Computed electron affinity and minimum direct gap for films with (10-10) faces that contain arsenic

We calculated the electron affinity and minimum direct gap of 8 films with (10-10) faces that contain arsenic with HSE06@PBE, using GPAW 26.7.0, and collected the results in this table. These calculations start from structures that were relaxed with LDA beforehand.

<table>
<tr><th>crystal</th><th>crystal structure</th><th>film</th><th>electron affinity (eV)</th><th>minimum direct gap (eV)</th></tr>
<tr><td>Ga3As2N(10-10)</td><td>–</td><td>10 Å, N at the surface</td><td>4.5</td><td>0.61</td></tr>
<tr><td>B6AsP2N3(10-10)</td><td>P31m</td><td>13.0 Å</td><td>3.6</td><td>0.69</td></tr>
<tr><td>Al4SbAs3(10-10)</td><td>–</td><td>14 Å, Sb at the surface</td><td>3.5</td><td>1.46</td></tr>
<tr><td>Al4As3N(10-10)</td><td>–</td><td>14 Å, N at the surface</td><td>3.4</td><td>1.71</td></tr>
<tr><td>GaAs(10-10)</td><td>wurtzite</td><td>10.3 Å</td><td>3.5</td><td>1.74</td></tr>
<tr><td>Ga3As2P(10-10)</td><td>–</td><td>10 Å, P at the surface</td><td>3.6</td><td>1.95</td></tr>
<tr><td>AlAs(10-10)</td><td>–</td><td>14 Å, As at the surface</td><td>3.6</td><td>2.37</td></tr>
<tr><td>Al4As3P(10-10)</td><td>–</td><td>14 Å, P at the surface</td><td>3.6</td><td>2.46</td></tr>
</table>

Sorting by electron affinity doesn't bring the minimum direct gap into any clear order here. At 2.46 eV, the minimum direct gap of Al4As3P(10-10) is the largest minimum direct gap here. The smallest minimum direct gap is that of Ga3As2N(10-10), at 0.61 eV. The mean minimum direct gap is 1.00 eV across the 3 crystals that contain nitrogen, compared with 2.00 eV across the others.